This table gives mean nearest-neighbour distance and surface energy for 12 films with (001) faces. They were computed in UPET 0.3.1 at the PET-OMat-S level.

| crystal | crystal structure | film | mean nearest-neighbour distance (Å) | surface energy (J/m²) |
|---|---|---|---|---|
| BaCl2(001) | Pnma | 9.4 Å | 3.076 | 0.192 |
| NiAuSn(001) | I4/mmm | 6.3 Å | 2.683 | 0.534 |
| CuAg(001) | P2_1/m | 6.0 Å | 2.555 | 1.083 |
| ZrAs2(001) | Pnma | 13.5 Å | 2.685 | 1.172 |
| MnAu2(001) | I4/mmm | 13.0 Å | 2.790 | 1.174 |
| Cu(001) | fcc | 8.9 Å | 2.533 | 1.605 |
| MnSi(001) | P2_13 | 9.1 Å | 2.337 | 2.065 |
| Mg2ZnO3(001) | Immm | 4.5 Å | 2.097 | 2.147 |
| Fe2Ni(001) | Cmcm | 3.4 Å | 2.351 | 2.313 |
| Ti3CN2(001) | Immm | 18.2 Å | 2.099 | 2.469 |
| Co3Ni2Pt(001) | I4_1/amd | 21.0 Å | 2.497 | 2.507 |
| Fe(001) | fcc | 14.0 Å | 2.445 | 2.557 |

The mean nearest-neighbour distance is largest for BaCl2(001) (3.076 Å) and smallest for Mg2ZnO3(001) (2.097 Å). A larger mean nearest-neighbour distance is, as a rule, accompanied by a lower surface energy.

Fe(001) and Mg2ZnO3(001) go against this tendency. The mean nearest-neighbour distance of Fe(001) is larger (2.445 Å against 2.097 Å), yet its surface energy is higher: 2.557 J/m² against 2.147 J/m². Co3Ni2Pt(001) compared with MnSi(001) gives a second exception. Its mean nearest-neighbour distance is larger (2.497 Å against 2.337 Å), and its surface energy is nevertheless higher (2.507 J/m² against 2.065 J/m²).